### Crystals that contain indium: volume per atom and density

We calculated the volume per atom and density of 10 crystals that contain indium. The method was r2SCAN+D3(BJ), and the program was the unnamed code. The column for mean atomic mass needs no calculation. The formula of each crystal determines it.

| crystal | volume per atom (Å³) | density (g/cm³) | mean atomic mass (u) |
|---|---|---|---|
| Y5In3O12 (P1) | 13.205 | 6.2 | 49.05 |
| AlGaIn2N4 (I-4) | 12.896 | 6.2 | 47.80 |
| In2CS (P3m1) | 20.675 | 5.5 | 68.43 |
| AlIn3Se4 (P1) | 26.482 | 5.4 | 85.92 |
| In2AsP (P-4m2) | 26.712 | 5.2 | 83.88 |
| Al2In2As3N (Amm2) | 21.451 | 5.1 | 65.30 |
| AlGaIn2Se3S (P3m1) | 26.102 | 4.7 | 74.41 |
| Zn2In2S5 (R3m) | 21.740 | 4.4 | 57.86 |
| AlInP2 (F-43m) | 22.737 | 3.7 | 50.94 |
| InB3N4 (Imm2) | 11.409 | 3.7 | 25.41 |

Of all crystals listed, In2AsP has the largest volume per atom (26.712 Å³). InB3N4 has the smallest volume per atom (11.409 Å³). Sorting by volume per atom roughly sorts the crystals by mean atomic mass as well. Where the volume per atom is larger, the mean atomic mass is usually higher. AlInP2 and In2CS run against this trend. AlInP2 has the larger volume per atom (22.737 Å³ against 20.675 Å³). Yet its mean atomic mass is lower, at 50.94 u against 68.43 u. Of the crystals listed, 3 contain nitrogen. These have a mean volume per atom of 15.252 Å³, compared with 22.522 Å³ for the remainder.